Formation energy, elastic constant C44, Young's modulus and elastic constant C12 of crystals of four elements

We calculated the formation energy, elastic constant C44, Young's modulus and elastic constant C12 of 9 crystals of four elements with SevenNet-l3i5, using SevenNet, and the results are collected in the following table.

```json
[
  {"crystal": "Zr2Hf2C3N", "structure": "R-3m", "formation energy (eV/atom)": -1.18, "C44 (GPa)": 144.34, "Young's modulus (GPa)": 347.02, "C12 (GPa)": 143.78},
  {"crystal": "Li2NbAsO6", "structure": "R-3", "formation energy (eV/atom)": -1.95, "C44 (GPa)": 117.97, "Young's modulus (GPa)": 260.50, "C12 (GPa)": 76.61},
  {"crystal": "Ba2ScZrO6", "structure": "Fm-3m", "formation energy (eV/atom)": -3.03, "C44 (GPa)": 56.98, "Young's modulus (GPa)": 166.27, "C12 (GPa)": 80.89},
  {"crystal": "Ni2Pd2SiGe", "structure": "P-6", "formation energy (eV/atom)": -0.55, "C44 (GPa)": 54.61, "Young's modulus (GPa)": 112.48, "C12 (GPa)": 147.61},
  {"crystal": "AlGaInP3", "structure": "P3m1", "formation energy (eV/atom)": -0.41, "C44 (GPa)": 30.88, "Young's modulus (GPa)": 90.80, "C12 (GPa)": 37.61},
  {"crystal": "YCd4PO4", "structure": "P4/mmm", "formation energy (eV/atom)": -1.25, "C44 (GPa)": 20.34, "Young's modulus (GPa)": 81.05, "C12 (GPa)": 80.68},
  {"crystal": "Al3InSb3As", "structure": "R3m", "formation energy (eV/atom)": -0.19, "C44 (GPa)": 15.02, "Young's modulus (GPa)": 45.53, "C12 (GPa)": 34.73},
  {"crystal": "Zn2Cd2Te3Se", "structure": "R3m", "formation energy (eV/atom)": -0.51, "C44 (GPa)": 13.16, "Young's modulus (GPa)": 41.10, "C12 (GPa)": 29.91},
  {"crystal": "CdHg4Te4Se", "structure": "I-4", "formation energy (eV/atom)": -0.23, "C44 (GPa)": 17.74, "Young's modulus (GPa)": 32.19, "C12 (GPa)": 26.34}
]
```

Crystals with a higher Young's modulus tend to have a lower formation energy. One departure from the trend involves Zr2Hf2C3N and Ba2ScZrO6: Zr2Hf2C3N has the higher Young's modulus of the two (347.02 GPa versus 166.27 GPa) but the higher formation energy (-1.18 eV/atom versus -3.03 eV/atom). The highest formation energy in the table is that of Al3InSb3As, at -0.19 eV/atom, whereas Ba2ScZrO6, at -3.03 eV/atom, has the lowest.